Listed below are the mean nearest-neighbour distance, energy above the bulk and layer spacing of 12 sheets that contain selenium. None of the values is taken from experiment: each was calculated with LDA, with SIESTA 5.4.2 used for the runs.

```
crystal         form  mean nearest-neighbour distance (Å)  energy above the bulk (J/m²)  layer spacing (Å)
Sb2TeSe2    3 layers                                2.916                          0.40              9.513
ScSbTe2Se   2 layers                                2.862                          0.64              9.798
Y2Se3       3 layers                                2.765                          0.18              9.408
SnSe2       4 layers                                2.728                          0.30              5.832
HfSnTe2Se2  2 layers                                2.721                          0.23              6.382
As2Se3      3 layers                                2.673                          0.32              9.019
HfSe2       4 layers                                2.640                          0.32              5.962
GeSnSe4     2 layers                                2.613                          0.31              5.762
GaInSe2     2 layers                                2.548                          0.23              8.040
MoSe2       4 layers                                2.528                          0.32              6.366
PtSe2       3 layers                                2.518                          0.45              5.023
MoSeS       4 layers                                2.438                          0.34              6.177
```

At one end of the range lies ScSbTe2Se, whose layer spacing of 9.798 Å is the largest in the table. At the other end lies PtSe2, with 5.023 Å. If the crystals are compared pairwise, the one with the larger layer spacing mostly also has the larger mean nearest-neighbour distance. Exceptions do occur. For GaInSe2, a layer spacing of 8.040 Å is found together with a mean nearest-neighbour distance of 2.548 Å, and for SnSe2, a layer spacing of 5.832 Å together with a mean nearest-neighbour distance of 2.728 Å. Thus GaInSe2 has the larger layer spacing, but its mean nearest-neighbour distance is smaller. If the crystals that contain tellurium are taken separately, 3 in number, their mean layer spacing is found to be 8.564 Å, compared with 6.843 Å for the remainder.